The table below gives density and formation energy for 11 crystals of space group Pm-3m, all calculated with PET-MAD-S 1.6 using UPET 0.3.1.

| crystal | density (g/cm³) | formation energy (eV/atom) |
|---|---|---|
| Mg3AsH3 | 2.09 | −0.0764 |
| Mg3NF3 | 3.21 | −2.8330 |
| Hf4BN3 | 13.05 | −1.6498 |
| ZrTi3N4 | 5.86 | −1.9239 |
| Pb4Te3Se | 7.91 | −0.5407 |
| GaIn3P4 | 5.63 | −0.0480 |
| Cu3NF3 | 6.02 | −0.8450 |
| Lu3InC | 10.15 | −0.7200 |
| HfNb3N4 | 9.68 | −1.3257 |
| La3ScN | 5.82 | −0.5710 |
| Sr3CdF8 | 4.75 | −3.8200 |

In this set, density and formation energy do not seem to be related in any clear way. The highest density in the table belongs to Hf4BN3 (13.05 g/cm³), the lowest to Mg3AsH3 (2.09 g/cm³).